The table holds calculated density, mean nearest-neighbour distance and bulk modulus for 12 crystals that contain copper. The method was MACE-MPA-0, and the program was MACE 0.3.16.

| crystal | structure | density (g/cm³) | mean nearest-neighbour distance (Å) | bulk modulus (GPa) |
|---|---|---|---|---|
| Fe2NiCuPt4 | Pmma | 15.181 | 2.659 | 215.4 |
| Fe6NiCu | P4/mmm | 8.007 | 2.488 | 170.8 |
| ZnGaCuIr | I-4m2 | 11.832 | 2.655 | 162.6 |
| BeNiCu2 | P4/mmm | 7.580 | 2.417 | 159.1 |
| CuScO2 | P6_3/mmc | 4.465 | 1.910 | 139.1 |
| Al3CoCu | P3m1 | 4.789 | 2.423 | 135.2 |
| Sc2InCuO4 | P-6m2 | 4.990 | 2.032 | 132.1 |
| MgCu3O4 | P-43m | 4.869 | 1.975 | 121.1 |
| InCuPt | half-Heusler | 11.348 | 2.608 | 104.2 |
| CuRh2Te4 | spinel | 7.645 | 2.602 | 78.8 |
| CuAuSn2 | Pnnm | 9.534 | 2.716 | 73.7 |
| CaCu2PbSe4 | I-4 | 5.196 | 2.532 | 41.6 |

The bulk modulus ranges from 41.6 GPa for CaCu2PbSe4 to 215.4 GPa for Fe2NiCuPt4. Compare the density with the bulk modulus. No clear pattern appears. Now group the crystals. Those that contain nickel number 3. Their bulk modulus averages 181.8 GPa, against 109.8 GPa for the others.